Calculated substitution energy and maximum gap near the Fermi level for gallium-doped crystals that contain oxygen

Calculations with PBEsol in the unnamed code gave the substitution energy and maximum gap near the Fermi level of the 20 gallium-doped crystals that contain oxygen listed here.

| crystal | crystal structure | defect | substitution energy (eV) | max. gap near the Fermi level (eV) |
|---|---|---|---|---|
| Ba2In2O5 | Ima2 | Ga-doped, cell of 36 atoms | -0.386 | 1.1 |
| MgZn7O8 | Amm2 | Ga-doped, cell of 32 atoms | -0.355 | 0.8 |
| MgCoGeO4 | Imma | Ga-doped, cell of 28 atoms | -0.288 | 0.6 |
| NbInO4 | P2/c | Ga-doped, cell of 24 atoms | -0.279 | 3.2 |
| Cu2O | Pn-3m | Ga-doped, cell of 24 atoms | -0.145 | 0.5 |
| MgZn3O4 | Cm | Ga-doped, −2.4% biaxial strain in the (11-20) plane, cell of 32 atoms | -0.098 | 0.9 |
| Zn4SiSnO8 | I-4 | Ga-doped, cell of 28 atoms | 0.075 | 1.5 |
| ZrTi2Pb3O9 | P4mm | Ga-doped, cell of 30 atoms | 1.135 | 0.2 |
| ZnGeO3 | Pnma | Ga-doped, cell of 40 atoms | 1.266 | 1.7 |
| Sr2SnO4 | Cmce | Ga-doped, cell of 28 atoms | 1.479 | 3.1 |
| Zn3Al2SnO8 | Cm | Ga-doped, cell of 28 atoms | 2.759 | 1.6 |
| Al2PbO4 | Ama2 | Ga-doped, cell of 42 atoms | 2.850 | 3.9 |
| NaAlO2 | R-3m | Ga-doped, cell of 64 atoms | 2.909 | 4.8 |
| MnSi2O5 | C2/c | Ga-doped, cell of 32 atoms | 3.120 | 1.2 |
| Sr2NbAlO6 | Fm-3m | Ga-doped, cell of 40 atoms | 3.156 | 3.2 |
| LaAlO3 | R-3c | Ga-doped, cell of 40 atoms | 3.263 | 4.0 |
| SiGeN2O | P2_1 | Ga-doped, cell of 30 atoms | 4.273 | 3.5 |
| SiO2 | C222_1 | Ga-doped, cell of 36 atoms | 5.792 | 5.3 |
| Si3GeO8 | C2 | Ga-doped, cell of 48 atoms | 5.908 | 4.5 |
| La2Ti2O7 | Cmc2_1 | Ga-doped, cell of 44 atoms | 6.115 | 2.7 |

The highest substitution energy was found for Ga-doped La2Ti2O7, at 6.115 eV. The lowest substitution energy belonged to Ga-doped Ba2In2O5, at -0.386 eV. Crystals with a larger maximum gap near the Fermi level mostly had a higher substitution energy as well.

Ga-doped NaAlO2 and Ga-doped La2Ti2O7 did not follow this tendency. Ga-doped NaAlO2 had the larger maximum gap near the Fermi level of the two (4.8 eV against 2.7 eV), but its substitution energy of 2.909 eV was lower than the 6.115 eV of Ga-doped La2Ti2O7. Ga-doped NbInO4 and Ga-doped MnSi2O5 formed a further exception: Ga-doped NbInO4 had the larger maximum gap near the Fermi level of the two (3.2 eV against 1.2 eV), yet its substitution energy of -0.279 eV was lower than the 3.120 eV of Ga-doped MnSi2O5. The 3 crystals that contain magnesium had a mean substitution energy of -0.247 eV, the others one of 2.546 eV. All defects were treated as neutral. Their energies referred to atoms exchanged with the pure elements.